For 7 crystals of space group P4/mmm, the elastic constant C11 and net spin moment per atom were computed with PBE using VASP, and the results are given in the table.

| crystal | C11 (GPa) | net moment per atom (μB) |
|---|---|---|
| TaCrC2 | 533 | 0.561 |
| TaAlCo2 | 304 | 0.442 |
| NiAu | 173 | 0.173 |
| AlCo2Ir | 293 | 0.664 |
| Fe3Pd2Pt | 332 | 1.641 |
| NiAu2Pd | 165 | 0.129 |
| FePd | 308 | 1.644 |

At 533 GPa, TaCrC2 has the highest elastic constant C11 in the table, and NiAu2Pd, at 165 GPa, has the lowest. Crystals with a higher elastic constant C11 generally have a larger net spin moment per atom as well. Compared with FePd, TaCrC2 has a higher elastic constant C11 (533 GPa versus 308 GPa) but a smaller net spin moment per atom (0.561 μB versus 1.644 μB), contrary to the general pattern. In terms of elastic constant C11, TaAlCo2 (304 GPa) and FePd (308 GPa) are almost indistinguishable. Their net spin moment per atom, however, is 0.442 μB and 1.644 μB respectively.